Crystals of space group P3m1 that contain sulfur: net spin moment per atom, formation energy and band gap

We list below the net spin moment per atom, formation energy and band gap of 6 crystals of space group P3m1 that contain sulfur. None of these numbers is measured: all come from PBE calculations run in GPAW.

```
crystal	net moment per atom (μB)	formation energy (eV/atom)	band gap (eV)
Mg4MnS5	0.5	-1.255	0.7
NaCoCuS2	0.5	-0.481	0.0
NaNiCuS2	0.2	-0.513	0.0
MnCd2SeS2	0.8	-0.568	0.3
MnHgSeS	1.2	-0.296	0.0
MnCd4S5	0.5	-0.624	0.2
```

If we compare two crystals, the one with the larger band gap will in most cases have the lower formation energy. MnCd2SeS2 and MnCd4S5 go against the tendency. Although the band gap of MnCd2SeS2 is larger (0.3 eV versus 0.2 eV), its formation energy is higher than that of MnCd4S5 (-0.568 eV/atom versus -0.624 eV/atom). With PBE, calculated band gaps usually come out smaller than the measured values.